The following table collects effective electron mass, band gap and effective hole mass for 6 crystals of space group P-42m that contain nitrogen. These are calculated values, obtained with LDA using CP2K. Before these calculations, the structures had been relaxed with another method, PBEsol. Unlike the other columns, the mean atomic mass does not come from the calculations but from the formula of each crystal.

| crystal | electron mass (mₑ) | band gap (eV) | hole mass (mₑ) | mean atomic mass (u) |
|---|---|---|---|---|
| Al2GaInN4 | 0.215 | 2.0 | 0.49 | 36.82 |
| Y6AlInN8 | 0.278 | 0.6 | 1.53 | 49.21 |
| Sc6AlInN8 | 0.384 | 2.1 | 2.88 | 32.72 |
| YAlGa2N4 | 0.214 | 1.5 | 1.20 | 38.92 |
| ScAlGa2N4 | 0.276 | 2.5 | 1.59 | 33.43 |
| YAl2GaN4 | 0.241 | 1.9 | 1.59 | 33.58 |

Crystals with a larger effective hole mass tend to have a larger effective electron mass as well. YAl2GaN4 and Y6AlInN8 are one example that goes against this tendency. YAl2GaN4 has the larger effective hole mass (1.59 mₑ against 1.53 mₑ), but its effective electron mass is smaller: 0.241 mₑ against 0.278 mₑ. The effective electron mass of Sc6AlInN8, 0.384 mₑ, is the largest in the table, while that of YAlGa2N4, 0.214 mₑ, is the smallest.